For 11 crystals of space group R-3m, the formation energy, minimum optical phonon frequency and elastic constant C33 were calculated with PET-OMat-S using UPET 0.3.1. The results are tabulated below. The mean atomic mass column followed directly from each formula and was not calculated.

```
crystal     mean atomic mass (u)  formation energy (eV/atom)  min. optical phonon at Γ (cm⁻¹)  C33 (GPa)
Ni3Sb                         74                        0.38                              104     160.84
Ga6InN7                       45                        0.03                               64     429.94
AuSbS2                        96                        0.01                               55      76.80
Zn4CdFeAu2                   103                       -0.03                               37     114.10
ZnCN2                         26                       -0.08                              154     359.16
CoPdSi2Ge2                    61                       -0.25                               77     160.33
ZnPb3S4                      102                       -0.49                              -49      90.49
TaVB2                         63                       -0.51                              225     370.54
LiAsSe2                       60                       -0.52                              -41      68.73
LiAl2CuPd4                    69                       -0.72                               95     236.12
SrSnSe2                       91                       -1.21                               46      69.16
```

The elastic constant C33 mostly rose with the minimum optical phonon frequency across the table. An exception appeared between Ni3Sb and Ga6InN7. The minimum optical phonon frequency was 104 cm⁻¹ for Ni3Sb and 64 cm⁻¹ for Ga6InN7, but the elastic constant C33 was 160.84 GPa and 429.94 GPa, so the elastic constant C33 of Ni3Sb was lower. Of all entries, Ga6InN7 gave the highest elastic constant C33 (429.94 GPa) and LiAsSe2 the lowest (68.73 GPa).

A negative frequency in the table marked an imaginary phonon mode and meant that the structure, as computed, was not stable.